The formation energy, basal-plane Drude plasma energy and basal-plane product of resistivity and mean free path given here for 15 crystals of space group R-3m are results of r2SCAN calculations run in the unnamed code.

```
crystal   formation energy (eV/atom)  basal-plane Drude plasma energy (eV)  basal-plane product of resistivity and mean free path (×10⁻¹⁶ Ω m²)
ScNbC2                        -0.814                                   3.5                                                                26.69
Ti3N2                         -1.676                                   2.4                                                                25.47
PdIrO2                        -0.503                                   3.7                                                                17.75
PdRhO2                        -0.739                                   4.1                                                                17.32
Zr3C2                         -0.901                                   3.5                                                                17.28
Hf2Al3Pd                      -0.682                                   3.6                                                                16.95
Sc2AsO                        -2.156                                   3.9                                                                15.67
Nb2AlN                        -0.695                                   4.2                                                                10.81
CuAgSn                         0.106                                   7.2                                                                10.53
CdAg2                         -0.016                                   8.1                                                                10.35
Ag2Sn                          0.122                                   8.4                                                                 9.17
NbVC2                         -0.598                                   5.6                                                                 8.62
W3Mo2                         -0.005                                   7.7                                                                 7.83
AlCu                          -0.121                                   8.6                                                                 7.10
VMoC2                         -0.257                                   6.8                                                                 6.10
```

The values of formation energy span from 0.122 eV/atom for Ag2Sn down to -2.156 eV/atom for Sc2AsO. In general, the basal-plane Drude plasma energy is higher where the formation energy is higher.

The tendency does not hold for ScNbC2 and Sc2AsO. Although ScNbC2 has a higher formation energy, -0.814 eV/atom against -2.156 eV/atom, its basal-plane Drude plasma energy of 3.5 eV is lower than the 3.9 eV of Sc2AsO. Averaged over the 3 crystals that contain silver, the formation energy is 0.071 eV/atom. The remaining crystals average -0.762 eV/atom.